Calculated values of mean nearest-neighbour distance and lattice parameter c for crystals of space group P4/nmm that contain fluorine

For 9 crystals of space group P4/nmm that contain fluorine, we calculated the mean nearest-neighbour distance and lattice parameter c with vdW-DF-cx, using SIESTA. The results are given below.

| crystal | mean nearest-neighbour distance (Å) | c (Å) |
|---|---|---|
| PbIF | 2.84 | 8.63 |
| BaHgAsF | 2.73 | 9.01 |
| BaZnAsF | 2.61 | 9.38 |
| BaCdAsF | 2.72 | 9.42 |
| BaMgAsF | 2.68 | 9.51 |
| SrMgF4 | 2.32 | 11.12 |
| SrCdF4 | 2.42 | 11.26 |
| SrCaF4 | 2.43 | 11.33 |
| BaSrF4 | 2.58 | 12.06 |

PbIF has the largest mean nearest-neighbour distance in the table, and SrMgF4 has the smallest mean nearest-neighbour distance. Where the lattice parameter c is larger, the mean nearest-neighbour distance is usually smaller. BaSrF4 departs from this trend. Its lattice parameter c is larger than that of SrMgF4 (12.06 Å against 11.12 Å), yet its mean nearest-neighbour distance is larger (2.58 Å against 2.32 Å). In the series BaZnAsF 2.61 Å, BaCdAsF 2.72 Å, BaHgAsF 2.73 Å, the mean nearest-neighbour distance rises at each step down the group.